### Data set on silicon-doped crystals that contain bismuth: distance to the site's neighbours and change in volume per atom

Listed below are 9 silicon-doped crystals that contain bismuth and their distance to the site's neighbours and change in volume per atom, each computed in VASP with r2SCAN.

```
crystal     crystal structure                      defect  mean distance to neighbours (Å)  change in volume (%)
Nb6BiSb                  Pm-3  Si-doped, cell of 32 atoms                            2.885                -1.093
Ga2InBi2Sb               P3m1  Si-doped, cell of 24 atoms                            2.754                 0.577
YPtBi            half-Heusler  Si-doped, cell of 24 atoms                            2.697                -1.711
Bi2SeO2                I4/mmm  Si-doped, cell of 25 atoms                            2.689                 6.944
Al3GaBiSb3               Pmm2  Si-doped, cell of 32 atoms                            2.666                 0.705
GaIn2BiP2                P3m1  Si-doped, cell of 24 atoms                            2.459                -2.836
BiVO4                  I4_1/a  Si-doped, cell of 24 atoms                            2.129                -7.817
TaBiSN2                 P-6m2  Si-doped, cell of 30 atoms                            1.729                -1.728
CaBi2O4                  Imma  Si-doped, cell of 28 atoms                            1.677                -5.025
```

A broad positive relation between change in volume per atom and distance to the site's neighbours is observed: a larger change in volume per atom mostly goes with a larger distance to the site's neighbours. A counterexample is Si-doped Bi2SeO2, whose change in volume per atom (6.944 %) is larger than that of Si-doped Nb6BiSb (-1.093 %) but whose distance to the site's neighbours (2.689 Å) is smaller than the value for Si-doped Nb6BiSb (2.885 Å). The smallest change in volume per atom was calculated for Si-doped BiVO4, -7.817 %, whereas Si-doped Bi2SeO2 reaches the largest change in volume per atom in the set, 6.944 %.